**Crystals that contain phosphorus: band gap and formation energy**

This table contains calculated values of the band gap and formation energy for 11 crystals that contain phosphorus. The calculations were made with PBEsol in Quantum ESPRESSO 7.5. The mean atomic mass column follows directly from the formula, not from the calculations.

<table>
<tr><th>crystal</th><th>band gap (eV)</th><th>mean atomic mass (u)</th><th>formation energy (eV/atom)</th></tr>
<tr><td>CrP (zinc blende)</td><td>0.000</td><td>41.5</td><td>0.115</td></tr>
<tr><td>GaIn4BAs3P3 (Cm)</td><td>0.201</td><td>71.5</td><td>-0.119</td></tr>
<tr><td>In6SbAs2P3 (P3m1)</td><td>0.000</td><td>87.8</td><td>-0.146</td></tr>
<tr><td>Fe2PS5 (Imma)</td><td>0.000</td><td>37.9</td><td>-0.175</td></tr>
<tr><td>Ru3Mo3P2 (Pm)</td><td>0.000</td><td>81.6</td><td>-0.175</td></tr>
<tr><td>Ga3In3AsP5 (P3m1)</td><td>0.567</td><td>65.3</td><td>-0.268</td></tr>
<tr><td>Al5Ga3In4As6P6 (P1)</td><td>0.621</td><td>59.9</td><td>-0.328</td></tr>
<tr><td>AlInP2 (Cm)</td><td>1.510</td><td>50.9</td><td>-0.375</td></tr>
<tr><td>AlGa2AsP2 (C222_1)</td><td>1.349</td><td>50.5</td><td>-0.418</td></tr>
<tr><td>Al4GaInP6 (P3m1)</td><td>1.047</td><td>39.9</td><td>-0.472</td></tr>
<tr><td>Cs4P3Cl3 (Cm)</td><td>0.585</td><td>73.1</td><td>-1.094</td></tr>
</table>

Where the formation energy is higher, the band gap is usually smaller. AlInP2 does not follow this tendency. Compared with Cs4P3Cl3, it has the higher formation energy (-0.375 eV/atom against -1.094 eV/atom), but the larger band gap (1.510 eV against 0.585 eV). Crystals that contain aluminium, 4 in number, have a mean band gap of 1.132 eV. For the others the mean is 0.193 eV.

The band gaps from PBEsol are, as a rule, smaller than measured band gaps. Calculations of this kind do not establish that every crystal listed can be synthesised, and some are known only as hypothetical structures.